**Maximum zone-centre phonon frequency without LO shift and lattice parameter a of crystals with the rock-salt structure from calculation**

Here I collect 13 crystals with the rock-salt structure and give their maximum zone-centre phonon frequency without LO shift and lattice parameter a, each calculated with PBE using VASP.

```
crystal  max. phonon at Γ, no LO shift (cm⁻¹)  a (Å)
TiO                                    388.71  4.285
TaN                                    382.17  4.421
ScTe                                   194.31  5.897
MgSe                                   174.09  5.504
CaSe                                   169.36  5.964
KF                                     167.06  5.421
CaTe                                   150.16  6.399
LuTe                                   142.32  6.042
LaSb                                   117.45  6.546
CsF                                    102.90  6.117
SnBi                                    73.58  6.371
BaO                                     72.49  5.615
PbSb                                    71.36  6.380
```

The lattice parameter a ranges from 4.285 Å for TiO to 6.546 Å for LaSb. As a tendency, the maximum zone-centre phonon frequency without LO shift falls as the lattice parameter a rises in this table. The tendency does not hold for CaTe and BaO. The lattice parameter a of CaTe is 6.399 Å and that of BaO is 5.615 Å, but the maximum zone-centre phonon frequency without LO shift of CaTe, 150.16 cm⁻¹, is higher than the 72.49 cm⁻¹ of BaO. The tendency is likewise broken by ScTe and KF: the lattice parameter a is larger for ScTe (5.897 Å) than for KF (5.421 Å), but the maximum zone-centre phonon frequency without LO shift is higher for ScTe (194.31 cm⁻¹) than for KF (167.06 cm⁻¹).